### Point defects in crystals that contain selenium and their change in volume per atom, density of states near the Fermi level and distance to the site's neighbours

Below, the table shows the change in volume per atom, density of states near the Fermi level and distance to the site's neighbours of 15 point defects in crystals that contain selenium, as we calculate them with r2SCAN in the unnamed plane-wave code.

```
crystal        crystal structure                                                                defect  change in volume (%)  DOS within 0.4 eV of the Fermi level (states/eV per atom)  mean distance to neighbours (Å)
GaInSe3                      R3c                                                                25% Ge                  1.13                                                       0.14                           2.6968
Sn4Te2SeS5                    Cm                                                                 25% I                  0.53                                                       0.15                           3.1985
Sn4TeSe2S5                    Cm                                            Sb-doped, cell of 24 atoms                  2.36                                                       0.16                           2.9365
Ag2HgSnTe2Se2               Fmm2                                            Ga-doped, cell of 32 atoms                 -1.83                                                       0.23                           2.5368
CuPSe                       Pnma                                            Ni-doped, cell of 24 atoms                 -1.04                                                       0.27                           2.2545
Cu3AsSe4                   I-42m                                            Sb-doped, cell of 32 atoms                  1.16                                                       0.36                           2.5501
Ag4TeSe5                    I4/m                                            Bi-doped, cell of 30 atoms                  2.71                                                       0.41                           2.9594
TaNb3Se8                    P2/m                                            Sb-doped, cell of 24 atoms                  3.75                                                       0.45                           2.7964
Bi2Se                      P-3m1                                            Cl-doped, cell of 36 atoms                  1.47                                                       0.46                           3.3055
PdSe2                       Pa-3                                                              12.5% Sb                  2.12                                                       0.52                           2.6218
Y4TeSe2                     R-3m                                                               12.5% P                 -0.26                                                       0.57                           2.7624
La2SeS                    P4/mmm                                            Te-doped, cell of 32 atoms                  1.98                                                       0.57                           3.1849
ZnNiSe2                     R-3m  In-doped, −1.6% biaxial strain in the (0001) plane, cell of 28 atoms                  1.43                                                       0.61                           2.7490
Ti3Se4                    P6_3/m                                            Cl-doped, cell of 28 atoms                 -0.33                                                       0.61                           2.5970
Ni3Se4                      C2/m                                                                 25% S                 -3.86                                                       0.62                           2.3839
```

- We find no clear connection between the distance to the site's neighbours and the density of states near the Fermi level of these crystals.
- Ni3Se4 with 25% S has the highest density of states near the Fermi level in the table (0.62 states/eV per atom), and GaInSe3 with 25% Ge has the lowest density of states near the Fermi level (0.14 states/eV per atom).
- With a distance to the site's neighbours of 2.9365 Å for Sb-doped Sn4TeSe2S5 and 2.9594 Å for Bi-doped Ag4TeSe5, the two crystals are almost equal in this respect, yet the density of states near the Fermi level is 0.16 states/eV per atom for Sb-doped Sn4TeSe2S5 and 0.41 states/eV per atom for Bi-doped Ag4TeSe5.
- For the density of states near the Fermi level, we find a mean of 0.18 states/eV per atom among the 3 crystals that contain tin and a mean of 0.47 states/eV per atom among the others.